All values in the following table come from PBE calculations in VASP 6.6.1 and give the mean nearest-neighbour distance, formation energy and elastic constant C12 of 15 crystals that contain hafnium. The calculations cannot confirm that all of these crystals can be produced, and some of them have so far existed only on paper.

| crystal | structure | mean nearest-neighbour distance (Å) | formation energy (eV/atom) | C12 (GPa) |
|---|---|---|---|---|
| HfO2 | P4_2/mnm | 2.10 | -3.5459 | 184 |
| HfAg3 | Cu3Au type | 3.00 | 0.2117 | 95 |
| HfSiO4 | F-43m | 1.68 | -3.0919 | 99 |
| HfAl2CdO6 | P-3m1 | 1.92 | -2.6004 | 118 |
| Sr2HfPbO6 | P4/mmm | 2.25 | -2.4816 | 67 |
| HfSO | P2_13 | 2.24 | -2.5677 | 102 |
| Li2HfWO6 | R3 | 1.97 | -2.6205 | 48 |
| Hf3TiN4 | Pm-3m | 2.24 | -1.7385 | 115 |
| HfAu | CsCl type | 2.94 | -0.4339 | 151 |
| HfWTe8 | P422 | 2.87 | -0.2374 | 16 |
| HfTiC2 | P4/mmm | 2.25 | -0.8886 | 140 |
| ScHfRu2 | P4/mmm | 2.79 | -0.6961 | 97 |
| HfTiSiGeO8 | I-4m2 | 1.76 | -2.6846 | 94 |
| HfSiCN | P4/mmm | 2.16 | -0.4086 | 72 |
| Hf2CO | R-3m | 2.28 | -1.7944 | 137 |

The elastic constant C12 ranges from 16 GPa for HfWTe8 up to 184 GPa for HfO2. Knowing the elastic constant C12 of a crystal here does not tell you much about its formation energy, since the two are not related in any obvious way. HfAg3 and HfTiSiGeO8 have nearly the same elastic constant C12, 95 GPa and 94 GPa, yet their formation energy differs clearly, at 0.2117 eV/atom and -2.6846 eV/atom.